# Table of distance to the site's neighbours and change in volume per atom for point defects in crystals that contain platinum

Here you will find 15 point defects in crystals that contain platinum, each with its distance to the site's neighbours and change in volume per atom as calculated in the unnamed code at the PBE+D3(BJ) level.

| crystal | crystal structure | defect | mean distance to neighbours (Å) | change in volume (%) |
|---|---|---|---|---|
| Pt4TeSe6S | P3m1 | Cl-doped, cell of 48 atoms | 2.589 | 0.28 |
| VPtTe2Se2 | Pm | N-doped, cell of 24 atoms | 2.083 | −1.79 |
| Pt2TeSe2S | Pm | P-doped, cell of 24 atoms | 2.442 | −1.18 |
| Pt2Se3S | P3m1 | Sb-doped, cell of 24 atoms | 2.640 | 0.97 |
| TiPtS4 | P-3m1 | In-doped, cell of 24 atoms | 2.585 | 0.64 |
| TaPt3Se6S2 | Pm | N-doped, cell of 36 atoms | 2.080 | −0.67 |
| PtS2 | CdI2 type | P-doped, −0.8% biaxial strain in the (0001) plane, cell of 27 atoms | 2.391 | −3.41 |
| TiPtSe4 | P-3m1 | Rh-doped, cell of 36 atoms | 2.466 | −0.63 |
| Pt3Se4S2 | P3m1 | 6.25% Br | 2.616 | 1.01 |
| PtTeSe | P3m1 | 16.7% P | 2.452 | −1.67 |
| PtSe2 | CdI2 type | P-doped, cell of 27 atoms | 2.417 | −1.15 |
| PtSeS | P3m1 | 11.1% Cl | 2.588 | 1.99 |
| PtSnSeS3 | P3m1 | 11.1% Sb, −0.8% biaxial strain in the (0001) plane | 2.572 | 0.18 |
| ZrPtSe2S2 | P-3m1 | Sb-doped, cell of 48 atoms | 2.920 | −0.12 |
| PtSnS4 | P-3m1 | Sb-doped, +2% biaxial strain in the (0001) plane, cell of 24 atoms | 2.642 | −0.20 |

The distance to the site's neighbours mostly rises along with the change in volume per atom. It does not hold for PtSeS with 11.1% Cl and Sb-doped ZrPtSe2S2. Here the crystal with the larger change in volume per atom, PtSeS with 11.1% Cl (1.99 % against −0.12 %), is also the one whose distance to the site's neighbours is smaller (2.588 Å against 2.920 Å). Averaged over the 11 crystals that contain sulfur, the change in volume per atom is −0.05 %. For the rest it is −1.31 %. Looking at the change in volume per atom, P-doped PtS2 is at the low end of the table with −3.41 % and PtSeS with 11.1% Cl at the high end with 1.99 %.